Below, 6 crystals that contain tin are listed together with their volume per atom and formation energy. All values were obtained from calculations with r2SCAN in VASP.

```
crystal	volume per atom (Å³)	formation energy (eV/atom)
Cs2Sn2BrCl5 (I4/mmm)	35.238	-1.5942
SrSn2PbSe6 (Imm2)	28.407	-0.6949
SnPbSe2 (R-3m)	28.394	-0.5412
Cu2ZnSnSe4 (I-4)	23.120	-0.4783
MgCuSn (half-Heusler)	19.635	-0.1901
Ni8Si6GeSn (Amm2)	12.236	-0.2861
```

In most cases, the formation energy is lower where the volume per atom is larger. An exception is formed by MgCuSn and Ni8Si6GeSn: MgCuSn has the larger volume per atom (19.635 Å³ against 12.236 Å³), yet its formation energy is higher (-0.1901 eV/atom against -0.2861 eV/atom).